Films with (010) faces: density of states near the Fermi level and work function

The values in the table are not measured but calculated: density of states near the Fermi level and work function for 11 films with (010) faces, obtained with rSCAN in GPAW 26.7.0. The atomic positions and cell shapes come from an earlier relaxation with PBEsol.

```
crystal         crystal structure                     film  DOS within 0.2 eV of the Fermi level (states/eV per atom)  work function (eV)
Si3Sn2C(010)                 Imm2                   17.7 Å                                                      0.191                4.53
CuAsS(010)                   Pnma                    7.5 Å                                                      0.283                5.25
AgAu(010)                    Pmmn                   12.1 Å                                                      0.301                4.67
WMoSi4(010)                P2_1/m                    9.0 Å                                                      0.407                4.34
CuIrGe2(010)                 Pnnm                   13.1 Å                                                      0.428                4.63
CoB(010)                        –   11 Å, B at the surface                                                      0.495                5.21
Al3Ga2(010)                  Immm                    4.1 Å                                                      0.550                4.50
TiAl4Ni(010)                 Amm2                    3.9 Å                                                      0.566                4.38
Co3B2P(010)                     –   11 Å, P at the surface                                                      0.696                5.24
Ta2Cr3Mo5(010)                  –  11 Å, Ta at the surface                                                      0.774                5.11
CrMo(010)                       –  11 Å, Cr at the surface                                                      0.857                4.70
```

Of the crystals in the table, CrMo(010) has the highest density of states near the Fermi level, 0.857 states/eV per atom, and Si3Sn2C(010) the lowest, 0.191 states/eV per atom. For this set, the density of states near the Fermi level and the work function appear to be unrelated. Of the crystals in the table, 3 contain molybdenum. Their mean density of states near the Fermi level is 0.679 states/eV per atom, compared with 0.439 states/eV per atom for all the others.